This table lists 7 sheets that contain sulfur with their layer spacing, interlayer binding energy, mean nearest-neighbour distance and band gap. All values were calculated with LDA in VASP.

```
crystal                          form  layer spacing (Å)  binding energy of the two layers (J/m²)  mean nearest-neighbour distance (Å)  band gap (eV)
GaInS2   turned 180°, S over a hollow              7.745                                   0.1445                               2.4095          1.427
WS2                parallel, S over W              6.069                                   0.1956                               2.3905          1.364
SnS2              parallel, S over Sn              5.837                                   0.1474                               2.5601          1.210
WSeS              parallel, S over Se              6.967                                   0.0812                               2.4337          1.170
ZrS2      parallel, S over a deeper S              5.656                                   0.2100                               2.5349          0.842
ZrSeS         turned 180°, Se over Zr              5.920                                   0.1798                               2.5753          0.423
NbSeS             parallel, Se over S              6.543                                   0.1555                               2.4965          0.000
```

- Across the table, a lower interlayer binding energy is mostly found in crystals whose layer spacing is larger.
- Against this tendency, WS2 has a larger layer spacing than SnS2 (6.069 Å against 5.837 Å) but a higher interlayer binding energy (0.1956 J/m² against 0.1474 J/m²).
- The highest interlayer binding energy in the table belongs to ZrS2, at 0.2100 J/m², and the lowest to WSeS, at 0.0812 J/m².